**How crystals that contain nitrogen compare in volume per atom, formation energy and density**

Using the unnamed code and PBE+SOC, we calculated the volume per atom, formation energy and density for 9 crystals that contain nitrogen, and the table shows the results. One property here is not a result of the calculations at all: the mean atomic mass follows from the formula alone.

| crystal | structure | mean atomic mass (u) | volume per atom (Å³) | formation energy (eV/atom) | density (g/cm³) |
|---|---|---|---|---|---|
| ScN | rock salt | 29.5 | 11.48 | -1.9022 | 4.3 |
| HfTi2N3 | P2_1/m | 52.7 | 10.38 | -1.6744 | 8.4 |
| HfTi2N3 | P2/m | 52.7 | 10.39 | -1.6672 | 8.4 |
| HfN | rock salt | 96.2 | 11.74 | -1.6486 | 13.6 |
| TaMo2N3 | P6_3/mmc | 69.1 | 10.35 | -0.5550 | 11.1 |
| TaMo2N3 | P-3m1 | 69.1 | 10.35 | -0.5544 | 11.1 |
| MoN | rock salt | 55.0 | 10.19 | -0.0013 | 9.0 |
| TaMo2N3 | P-6m2 | 69.1 | 10.35 | -0.5554 | 11.1 |
| NbN | rock salt | 53.5 | 10.80 | -0.9571 | 8.2 |

A larger volume per atom mostly comes with a lower formation energy. Compare HfN with HfTi2N3 (P2_1/m). HfN has a larger volume per atom, 11.74 Å³ against 10.38 Å³, and still its formation energy, at -1.6486 eV/atom, is higher than that of HfTi2N3 (P2_1/m), at -1.6744 eV/atom. HfTi2N3 (P2_1/m) and TaMo2N3 (P-3m1) have nearly the same volume per atom, 10.38 Å³ and 10.35 Å³, but clearly different formation energies: -1.6744 eV/atom against -0.5544 eV/atom. No crystal in the table exceeds the formation energy of MoN, at -0.0013 eV/atom, and none falls below that of ScN, at -1.9022 eV/atom.